Computed values of the formation energy and density are given for 11 crystals of space group P-6m2. We used PBEsol within VASP 6.6.1.

\begin{tabular}{lrr}
\hline
crystal & formation energy (eV/atom) & density (g/cm³) \\
\hline
Zr4AlGe & -0.52 & 6.622 \\
Lu2GaInSe6 & -0.98 & 6.356 \\
TiRu6Mo & -0.12 & 11.299 \\
InTl3C3 & 1.47 & 9.333 \\
CaCu4Pt & -0.28 & 8.947 \\
Ta4NbC5 & -0.24 & 12.837 \\
TiNbAlC & -0.71 & 5.366 \\
InNiSn2 & -0.09 & 7.758 \\
Ni3Ag3Sn2 & 0.02 & 10.008 \\
Mg3CuS4 & -1.02 & 2.760 \\
AlW6SiC4 & 0.10 & 13.800 \\
\hline
\end{tabular}

Crystals with a higher formation energy tend to have a higher density. The trend is not strict. Compare InTl3C3 with Ta4NbC5. The formation energy is higher for InTl3C3 (1.47 eV/atom against -0.24 eV/atom). The density is lower for InTl3C3 (9.333 g/cm³ against 12.837 g/cm³). At 1.47 eV/atom, InTl3C3 shows the highest formation energy of the set. Mg3CuS4 shows the lowest, with -1.02 eV/atom.

These calculations do not show whether all of these crystals can be made. Some exist only on paper.